For 14 crystals that contain silicon, densities of states near the Fermi level were calculated with LDA, using FLEUR. The table gives the results. These calculations used structures already relaxed with PBE. Unlike the other columns, the mean atomic mass needs no calculation. The formula fixes it.

| crystal | structure | DOS within 0.2 eV of the Fermi level (states/eV per atom) | mean atomic mass (u) |
|---|---|---|---|
| LaOs2Si2 | I4/mmm | 0.511 | 115.11 |
| CoWSi2 | P4/mmm | 0.638 | 74.74 |
| NiPdSi | P3m1 | 0.419 | 64.40 |
| Si3Ge4Sn | P3m1 | 0.097 | 61.69 |
| ZrNiRuSi2 | I-4m2 | 0.499 | 61.43 |
| ZrSi | Cmmm | 0.484 | 59.65 |
| WSiC2 | P6_3mc | 0.364 | 58.99 |
| TaNiSi4 | F222 | 0.666 | 58.66 |
| YSi | Cmcm | 0.547 | 58.50 |
| ZrTi2Si2Ge | Cmmm | 0.580 | 52.63 |
| MoSi2 | I4/mmm | 0.090 | 50.71 |
| ZrSi2 | I4/mmm | 0.817 | 49.13 |
| CoPd2Si6 | Immm | 0.242 | 48.92 |
| Ni2Si | antifluorite | 0.707 | 48.49 |

Sorting by mean atomic mass does not bring out any clear order in density of states near the Fermi level. 0.817 states/eV per atom for ZrSi2 is the highest density of states near the Fermi level listed. The lowest is 0.090 states/eV per atom, for MoSi2. Similar mean atomic mass does not mean similar density of states near the Fermi level. For WSiC2 and TaNiSi4, the mean atomic mass is 58.99 u and 58.66 u, the density of states near the Fermi level 0.364 states/eV per atom and 0.666 states/eV per atom.